Here we have 8 crystals that contain strontium, and for each of them the density and band gap as calculated with MS1. The calculations were run in VASP.

| crystal | density (g/cm³) | band gap (eV) |
|---|---|---|
| BaSrZn2O4 (Amm2) | 5.8 | 2.489 |
| BaSrSb2O6 (Cm) | 6.2 | 0.828 |
| Sr6Si2SO (C2/m) | 3.5 | 1.069 |
| SrZnO2 (Cmcm) | 5.4 | 2.409 |
| SrGa2Au3 (P6/mmm) | 11.2 | 0.000 |
| SrGa2Ag3 (P6/mmm) | 7.4 | 0.000 |
| SrBi2O6 (P-31m) | 6.7 | 1.570 |
| SrGa2Pt3 (P6/mmm) | 12.4 | 0.000 |

No crystal in the table exceeds SrGa2Pt3 in density, which reaches 12.4 g/cm³ there, and none falls below Sr6Si2SO, at 3.5 g/cm³. There is an inverse tendency here: a larger band gap usually comes with a lower density. One exception is BaSrZn2O4 compared with Sr6Si2SO. Although the band gap of BaSrZn2O4 is larger, at 2.489 eV against 1.069 eV, its density of 5.8 g/cm³ is higher than the 3.5 g/cm³ of Sr6Si2SO. These results say nothing about whether every crystal here can be made, and some of them exist only on paper.